For 14 point defects in crystals that contain platinum, the defect formation energy and maximum shift of a host atom were calculated with PBEsol using the unnamed plane-wave code, and the results are collected below.

```
crystal      crystal structure                                                                      defect  defect formation energy (eV)  max. shift of a host atom (Å)
ThPt2Si2                P4/nmm                                           Si interstitial, cell of 31 atoms                         3.388                           0.91
Fe12PdPt3               I4/mmm                                  Pt vacancy (site 2 of 2), cell of 31 atoms                         3.125                           0.08
Pt6RhIr                  P-6m2                                            O interstitial, cell of 25 atoms                         1.859                           0.37
Zr2PtIr3Si4              P-4m2                           Zr-on-Ir antisite (4-fold site), cell of 40 atoms                         1.358                           0.21
Al4NiPt3                    R3                                                Ni vacancy, cell of 31 atoms                         1.241                           0.06
Ta8Pt                   I4/mmm                           Pt-on-Ta antisite (8-fold site), cell of 27 atoms                         1.165                           0.09
GaPt5P                  P4/mmm                          Ga-on-Pt antisite (11-fold site), cell of 28 atoms                         0.642                           0.29
TiAlPt2                 P4/mmm  Al-on-Ti antisite, −1% biaxial strain in the (001) plane, cell of 48 atoms                         0.530                           0.05
Fe2Ni3Pt3                 Pmm2                           Pt-on-Fe antisite (site 2 of 2), cell of 32 atoms                         0.503                           0.11
Ti3PtSi4                    Pm                                            B interstitial, cell of 33 atoms                         0.416                           0.86
ZrPtGe2                 Pmn2_1                           Pt-on-Ge antisite (9-fold site), cell of 32 atoms                        -0.129                           0.26
NiPtMo                    Imm2                                         Pt-on-Ni antisite, cell of 27 atoms                        -0.193                           0.05
Ni5Pt2IrSi8                 Pm                           Pt-on-Ni antisite (site 4 of 5), cell of 32 atoms                        -0.243                           0.11
Al2NiPt                 I4/mmm                                         Pt-on-Ni antisite, cell of 32 atoms                        -0.465                           0.12
```

The maximum shift of a host atom and the defect formation energy vary largely independently of each other across the table. Averaged over the 4 crystals that contain silicon, the maximum shift of a host atom is 0.52 Å. For the rest it is 0.15 Å.

The defect energies are for neutral defects and for atoms exchanged with the pure elements.